Survey of Poisson's ratio and volume per atom across crystals of three elements

Calculations with SevenNet-l3i5 in SevenNet 0.13.0 provided the Poisson's ratio and volume per atom of 14 crystals of three elements, which are presented in the following table.

| crystal | Poisson's ratio | volume per atom (Å³) |
|---|---|---|
| YSc2N3 (P2_1/m) | 0.223 | 12.66 |
| Mg2TeSe (P4/nmm) | 0.263 | 23.81 |
| Mg3ZnSe4 (P4/mmm) | 0.286 | 20.56 |
| SrCa2F6 (P-3m1) | 0.308 | 14.90 |
| HfMo2C3 (P-3m1) | 0.324 | 11.08 |
| Al2Cu3S6 (R3) | 0.330 | 19.68 |
| Fe3Co2Pd5 (C2/m) | 0.341 | 13.69 |
| MgZnSe2 (P6_3mc) | 0.342 | 25.38 |
| GdY2Fe9 (R3m) | 0.365 | 15.42 |
| Hf3Mo2N5 (Immm) | 0.375 | 11.27 |
| Rb2Pb3Bi (R-3m) | 0.375 | 38.19 |
| CuAsO (Pnma) | 0.379 | 14.86 |
| Al3Co2Ag2 (Cm) | 0.384 | 15.11 |
| TiTaMo6 (P4/mmm) | 0.414 | 16.10 |

For the crystals listed, volume per atom and Poisson's ratio appear to be unrelated, at least in any clear way. TiTaMo6 shows the highest Poisson's ratio in the set, 0.414, while the lowest Poisson's ratio, 0.223, is found for YSc2N3. The mean Poisson's ratio is 0.297 for the 3 entries that contain selenium and 0.347 for all other entries.